**Calculated density, lattice parameter b, lattice parameter a and band gap of crystals of space group P2/m that contain nitrogen**

The table covers 7 crystals of space group P2/m that contain nitrogen. Each row gives density, lattice parameter b, lattice parameter a and band gap as calculated with r2SCAN+rVV10, using VASP.

```
crystal	density (g/cm³)	b (Å)	a (Å)	band gap (eV)
Ti2TaNbN4	8.71	3.04	5.284	0.00
YAl2InN4	6.01	3.14	5.350	1.98
HfTa2NbN4	13.20	3.13	5.425	0.00
Hf3Mo3CN5	11.46	3.14	5.426	0.00
Y6ScAlN8	5.55	3.36	5.844	0.57
Y6ScGaN8	5.82	3.37	5.894	0.72
Y6ScInN8	6.00	3.41	5.915	0.87
```

- The lattice parameter b and the band gap mostly go together. A larger lattice parameter b usually comes with a larger band gap.
- Compare Y6ScGaN8 with YAl2InN4. The lattice parameter b is 3.37 Å for Y6ScGaN8 and 3.14 Å for YAl2InN4. The band gap is 0.72 eV and 1.98 eV. So Y6ScGaN8 has the larger lattice parameter b and yet the smaller band gap.
- Averaged over the crystals that contain yttrium, 4 in all, the band gap is 1.03 eV. For the rest it is 0.00 eV.